The density and volume per atom of 8 crystals of space group F-43m, calculated at the PBE level with VASP, are listed in the table. The mean atomic mass is not a calculated result but follows directly from the chemical formula.

| crystal | density (g/cm³) | volume per atom (Å³) | mean atomic mass (u) |
|---|---|---|---|
| HfH5 | 9.0 | 5.63 | 30.6 |
| Al4Cu | 2.8 | 20.34 | 34.3 |
| HfVO4 | 7.9 | 10.30 | 48.9 |
| Si2Sn | 4.4 | 21.95 | 58.3 |
| CdBiO4 | 8.4 | 12.65 | 64.2 |
| Na5CuTe4 | 3.6 | 32.11 | 68.9 |
| YNbSe4 | 6.2 | 22.11 | 82.9 |
| BeCdTe4 | 5.7 | 30.57 | 105.3 |

A broad inverse correlation between density and volume per atom is observed, with a higher density mostly going together with a smaller volume per atom. An exception is provided by BeCdTe4 and Al4Cu: BeCdTe4 has the higher density (5.7 g/cm³ against 2.8 g/cm³), yet its volume per atom is larger (30.57 Å³ against 20.34 Å³). BeCdTe4 is found to be denser than Al4Cu, although its volume per atom is larger. This is explained by the heavier atoms of BeCdTe4, with a mean atomic mass of 105.3 u against 34.3 u. The highest density is found for HfH5 (9.0 g/cm³), the lowest for Al4Cu (2.8 g/cm³).